# Calculated minimum direct gap, ionisation energy and electron affinity of sheets that contain selenium

Calculations with PBE in GPAW were carried out for 10 sheets that contain selenium. The table gives the resulting minimum direct gap, ionisation energy and electron affinity. Prior to these calculations, all structures had been relaxed using rev-vdW-DF2.

| crystal | form | minimum direct gap (eV) | ionisation energy (eV) | electron affinity (eV) |
|---|---|---|---|---|
| B2SeC | 3 layers | 2.8 | 3.84 | 3.6 |
| WSe2 | parallel, Se over Se | 1.6 | 4.98 | 3.5 |
| MoSe2 | 4 layers | 1.4 | 5.03 | 4.1 |
| GaSe | 3 layers | 1.3 | 5.35 | 4.1 |
| Ge2SeS | 4 layers | 1.1 | 4.68 | 3.6 |
| ZrSe2 | 3 layers | 0.9 | 5.49 | 5.3 |
| SnSe | 3 layers | 0.9 | 4.27 | 3.5 |
| PtSnP2Se6 | 2 layers | 0.8 | 5.15 | 4.3 |
| ZrSn2Se6 | single layer | 0.7 | 5.71 | 5.5 |
| Sb4Te3Se3 | 2 layers | 0.4 | 4.76 | 4.4 |

There is a general tendency for the ionisation energy to be higher in crystals whose electron affinity is larger. Comparing Sb4Te3Se3 with GaSe gives a counterexample. The electron affinity is larger for Sb4Te3Se3 (4.4 eV against 4.1 eV), while the ionisation energy is lower (4.76 eV against 5.35 eV). The same departure is seen for B2SeC relative to WSe2. Although B2SeC has the larger electron affinity (3.6 eV against 3.5 eV for WSe2), its ionisation energy, 3.84 eV, is lower than that of WSe2, which is 4.98 eV.